I've put the ionisation energy, band gap and electron affinity of 12 films that contain oxygen into the table below. The figures come from RPBE calculations run in VASP 6.6.1. The structures had already been relaxed with PBE before any of these calculations.

<table>
<tr><th>crystal</th><th>crystal structure</th><th>film</th><th>ionisation energy (eV)</th><th>band gap (eV)</th><th>electron affinity (eV)</th></tr>
<tr><td>LaCuSO(100)</td><td>P4/nmm</td><td>6.0 Å</td><td>3.5</td><td>0.935</td><td>2.59</td></tr>
<tr><td>YIn3O6(0001)</td><td>–</td><td>10 Å, Y at the surface</td><td>3.5</td><td>1.802</td><td>1.73</td></tr>
<tr><td>CuBiSeO(100)</td><td>P4/nmm</td><td>7.9 Å</td><td>4.1</td><td>0.529</td><td>3.60</td></tr>
<tr><td>HfO2(100)</td><td>P4_2/nmc</td><td>9.0 Å</td><td>4.9</td><td>3.070</td><td>1.81</td></tr>
<tr><td>ZnO(110)</td><td>zinc blende</td><td>4.9 Å</td><td>5.7</td><td>1.544</td><td>4.15</td></tr>
<tr><td>HfTiO4(001)</td><td>P2/c</td><td>10.3 Å</td><td>5.9</td><td>2.248</td><td>3.69</td></tr>
<tr><td>KSClO3(001)</td><td>–</td><td>7 Å, S at the surface</td><td>6.0</td><td>2.193</td><td>3.81</td></tr>
<tr><td>In2O3(0001)</td><td>–</td><td>10 Å, In at the surface</td><td>6.2</td><td>1.425</td><td>4.80</td></tr>
<tr><td>BiAsO4(001)</td><td>I4_1/a</td><td>11.9 Å</td><td>7.2</td><td>2.454</td><td>4.73</td></tr>
<tr><td>TiSiO4(110)</td><td>I4_1md</td><td>6.6 Å</td><td>7.6</td><td>2.091</td><td>5.48</td></tr>
<tr><td>SiO2(110)</td><td>rutile</td><td>9.0 Å</td><td>7.6</td><td>3.435</td><td>4.17</td></tr>
<tr><td>SiGeO4(001)</td><td>P2/c</td><td>4.7 Å</td><td>7.7</td><td>3.619</td><td>4.11</td></tr>
</table>

The table suggests that the ionisation energy tends to be higher in crystals whose electron affinity is larger, at least as a rule. Take In2O3(0001) and SiGeO4(001), which do not fit: the electron affinity of In2O3(0001) is larger (4.80 eV, against 4.11 eV for SiGeO4(001)), whilst its ionisation energy is lower (6.2 eV, against 7.7 eV). There's a further case with ZnO(110) and KSClO3(001). Of the two, ZnO(110) has the larger electron affinity, 4.15 eV compared with 3.81 eV, but its ionisation energy of 5.7 eV is lower than the 6.0 eV of KSClO3(001).